Point defects in crystals that contain oxygen: change in volume per atom, distance to the site's neighbours and gap between filled and empty levels

This table contains change in volume per atom, distance to the site's neighbours and gap between filled and empty levels of 7 point defects in crystals that contain oxygen. The values come from r2SCAN+D3(BJ)-ATM calculations run in the unnamed code.

```
crystal,crystal structure,defect,change in volume (%),mean distance to neighbours (Å),gap between filled and empty levels (eV)
ZnO,R3m,6.25% N,-0.1,1.9275,0.000
Mg3Nb6O11,P-3m1,"As-doped, cell of 40 atoms",3.4,2.4924,0.000
Mg2GeO4,spinel,"In-doped, cell of 56 atoms",2.2,2.0306,0.000
MgO,rock salt,"Hf-doped, cell of 54 atoms",1.9,2.2149,0.000
Ba3SiO5,I4/mcm,"B-doped, cell of 72 atoms",-1.0,1.5106,0.000
MgSb2O6,P4_2/mnm,"F-doped, cell of 36 atoms",2.2,2.1513,0.000
ZrO2,rutile,"La-doped, cell of 24 atoms",4.6,2.3444,0.000
```

The data show a tendency for distance to the site's neighbours to increase with change in volume per atom: entries with a larger change in volume per atom mostly have a larger distance to the site's neighbours. The tendency does not hold for In-doped Mg2GeO4 compared with Hf-doped MgO. With change in volume per atom values of 2.2 % and 1.9 %, their distances to the site's neighbours are 2.0306 Å and 2.2149 Å, so the distance to the site's neighbours of In-doped Mg2GeO4 is smaller. The change in volume per atom ranges from -1.0 % for B-doped Ba3SiO5 to 4.6 % for La-doped ZrO2.